### Crystals that contain zinc: effective hole mass, longitudinal speed of sound and transverse speed of sound

What follows is a table of effective hole mass, longitudinal speed of sound and transverse speed of sound for 15 crystals that contain zinc, computed with HSE06 in the unnamed code.

```
crystal,hole mass (mₑ),longitudinal speed of sound (km/s),transverse speed of sound (km/s)
ZnSiP2 (P-4m2),0.30,7.07,4.111
ZnGeP2 (P-4m2),0.22,6.13,3.606
ZnWN2 (P6_3/mmc),0.56,6.37,3.395
ZnAl2SiAs4 (I-42m),0.27,5.73,3.309
ZnAlGaSiAs4 (I-4),0.23,5.48,3.192
ZnGa2SiAs4 (I-42m),0.20,5.26,3.093
ZnS (R3m),0.43,5.45,2.909
Zn3Be3TeSe5 (Cm),0.34,4.81,2.716
ZnGa2CdCu2S6 (P1),0.51,5.11,2.685
Zn3Be3Te4Se2 (P1),0.32,4.43,2.528
ZnSe (R3m),0.31,4.41,2.358
ZnTe (R3m),0.25,3.79,2.083
Zn2AlAgTe4 (I-42m),0.31,3.73,1.977
Zn2AlAuTe4 (I-42m),0.27,3.66,1.949
NaZn2AlTe4 (I-42m),0.36,3.53,1.747
```

There is no clear pattern linking the effective hole mass to the transverse speed of sound in these data. The effective hole mass ranges from 0.20 mₑ for ZnGa2SiAs4 up to 0.56 mₑ for ZnWN2.